**Crystals of space group Amm2 that contain phosphorus: computed mean nearest-neighbour distance, transverse speed of sound and estimated Vickers hardness**

The table lists 12 crystals of space group Amm2 that contain phosphorus. For each, the mean nearest-neighbour distance, transverse speed of sound and estimated Vickers hardness come from MACE-MPA-0 calculations run in MACE 0.3.16.

| crystal | mean nearest-neighbour distance (Å) | transverse speed of sound (km/s) | estimated Vickers hardness (GPa) |
|---|---|---|---|
| In4Sb3P | 2.72 | 1.84 | 3 |
| GaIn3Sb3P | 2.70 | 1.91 | 3 |
| GaIn3Sb2P2 | 2.60 | 2.05 | 3 |
| GaIn3As3P | 2.54 | 2.19 | 4 |
| GaIn3SbP3 | 2.52 | 2.37 | 4 |
| Ga2In2SbP3 | 2.50 | 2.43 | 4 |
| GaIn3P4 | 2.49 | 2.64 | 5 |
| AlGa3Sb2P2 | 2.47 | 2.68 | 5 |
| Ga3BP3N | 2.01 | 2.92 | 5 |
| Al2GaBP3N | 1.99 | 3.60 | 6 |
| Al4P3N | 2.16 | 4.20 | 7 |
| Al3BP3N | 1.98 | 4.25 | 7 |

Of the crystals in the table, In4Sb3P has the largest mean nearest-neighbour distance, 2.72 Å, and Al3BP3N the smallest mean nearest-neighbour distance, 1.98 Å. As a tendency, a higher transverse speed of sound goes with a smaller mean nearest-neighbour distance. Not every pair follows the tendency. Al4P3N has a higher transverse speed of sound than Ga3BP3N (4.20 km/s against 2.92 km/s), yet its mean nearest-neighbour distance of 2.16 Å is larger than the 2.01 Å of Ga3BP3N. These results say nothing about whether every crystal here can be made, and some exist only on paper.